This update covers 16 point defects in crystals that contain indium, with the defect formation energy and density of states near the Fermi level of each calculated with r2SCAN in GPAW.

```
crystal     crystal structure                                                     defect  defect formation energy (eV)  DOS within 0.4 eV of the Fermi level (states/eV per atom)
Zr2InC               P6_3/mmc                        Zr-on-In antisite, cell of 32 atoms                           1.6                                                       0.43
GaIn2Te3                P-3m1                        Te-on-In antisite, cell of 24 atoms                           1.3                                                       0.42
AgInTe2                  R-3m                        Te-on-In antisite, cell of 28 atoms                           0.9                                                       0.39
InTe                rock salt                               Te vacancy, cell of 31 atoms                           0.8                                                       0.38
Hf2InC               P6_3/mmc                        Hf-on-In antisite, cell of 32 atoms                           1.7                                                       0.37
AlIn2SbP2               P-3m1                               Al vacancy, cell of 23 atoms                           1.9                                                       0.36
Li2InAg                 F-43m                        Li-on-In antisite, cell of 32 atoms                           0.9                                                       0.30
LiIn                CsCl type                               In vacancy, cell of 31 atoms                           0.9                                                       0.30
Ga2InAu2             P6_3/mmc                           B interstitial, cell of 31 atoms                           2.6                                                       0.30
LiInAg2               Heusler                               In vacancy, cell of 31 atoms                           1.5                                                       0.28
Ga2InBi2Sb               P3m1       Bi vacancy (next to 3 Ga and 1 In), cell of 23 atoms                           2.5                                                       0.20
GaInSb2                   R3m                          Li interstitial, cell of 29 atoms                          -0.1                                                       0.17
In3AsPN                  P3m1                               As vacancy, cell of 23 atoms                           1.8                                                       0.14
AlIn3PN3                 P3m1                           N interstitial, cell of 33 atoms                           1.2                                                       0.12
Al3InC3                 P-6m2                          Al interstitial, cell of 29 atoms                          -0.9                                                       0.12
Al3In3P2N4               P3m1  In-on-Al antisite (next to 3 N and 1 P), cell of 36 atoms                           0.8                                                       0.07
```

We see no clear relation between the defect formation energy and the density of states near the Fermi level in this table. At the top end of the defect formation energy column is the B interstitial in Ga2InAu2 (2.6 eV), and at the bottom end is the Al interstitial in Al3InC3 (-0.9 eV). Defects are taken as neutral throughout, and atoms are exchanged with the pure elements when computing their energies.